**Computed density of states near the Fermi level, lattice parameter b and lattice parameter a of crystals of space group Immm that contain tellurium**

Calculations with PBE in VASP gave the density of states near the Fermi level, lattice parameter b and lattice parameter a shown here. The table contains 6 crystals of space group Immm that contain tellurium.

| crystal | DOS within 0.2 eV of the Fermi level (states/eV per atom) | b (Å) | a (Å) |
|---|---|---|---|
| ZnPb2TeSe2 | 0.084 | 6.1057 | 4.2369 |
| GaSbTe3 | 0.384 | 6.1544 | 4.3361 |
| GaIn2Te3 | 0.443 | 6.2321 | 4.3584 |
| ScSbTe3 | 0.622 | 6.2380 | 4.2141 |
| InSbTe3 | 0.399 | 6.2734 | 4.4182 |
| BiSbTe3 | 0.673 | 6.4318 | 4.4804 |

The lattice parameter b and the lattice parameter a tend to rise together. Where the lattice parameter b is larger, the lattice parameter a is mostly larger too. Against the trend, the lattice parameter a of ScSbTe3 is smaller than that of GaSbTe3, at 4.2141 Å against 4.3361 Å. This holds although the lattice parameter b of ScSbTe3 is larger, at 6.2380 Å against 6.1544 Å. The largest lattice parameter a in the table belongs to BiSbTe3, at 4.4804 Å. The smallest belongs to ScSbTe3, at 4.2141 Å.